# Table of calculated net spin moment per atom, density of states near the Fermi level and degree of spin polarisation near the Fermi level: crystals that contain cobalt

Listed below are 14 crystals that contain cobalt together with their net spin moment per atom, density of states near the Fermi level and degree of spin polarisation near the Fermi level. Each value comes from a calculation with rVV10 in VASP.

| crystal | net moment per atom (μB) | DOS within 0.2 eV of the Fermi level (states/eV per atom) | degree of spin polarisation (%) |
|---|---|---|---|
| CoSBr (Pmmn) | 0.023 | 0.28 | 17.46 |
| Hf3Co3Si2Ge (P-6) | 0.083 | 0.68 | 4.53 |
| Al4CoNi3 (P4/mmm) | 0.098 | 0.47 | 7.34 |
| Ga2CoS4 (P-3m1) | 0.143 | 0.24 | 99.93 |
| CoNi2PtB2 (Fmm2) | 0.160 | 0.66 | 10.63 |
| CoPS3 (C2/m) | 0.200 | 0.32 | 94.78 |
| CoCu2Au (F-43m) | 0.397 | 1.55 | 78.63 |
| MnCoNi2B2 (Fmm2) | 0.455 | 0.87 | 1.43 |
| CoPd5I2 (I4/mmm) | 0.463 | 1.10 | 37.88 |
| FeCoNi2B2 (Fmm2) | 0.493 | 0.96 | 37.87 |
| InCo2Ni (I4/mmm) | 0.798 | 1.33 | 73.22 |
| CoNi (R-3m) | 1.152 | 1.17 | 72.90 |
| MnCoNiGe (F-43m) | 1.201 | 0.96 | 45.92 |
| FeCo2 (P-3m1) | 1.907 | 1.04 | 58.57 |

At the upper end of the net spin moment per atom values is FeCo2, with 1.907 μB. At the lower end is CoSBr, with 0.023 μB. The density of states near the Fermi level and the net spin moment per atom mostly move in the same direction. A crystal with a higher density of states near the Fermi level usually also has a larger net spin moment per atom. Comparing CoCu2Au with MnCoNiGe shows an exception. The density of states near the Fermi level of CoCu2Au is higher (1.55 states/eV per atom against 0.96 states/eV per atom), while its net spin moment per atom is smaller (0.397 μB against 1.201 μB). The mean net spin moment per atom is 0.122 μB for the 3 crystals that contain sulfur, and 0.655 μB for all the others.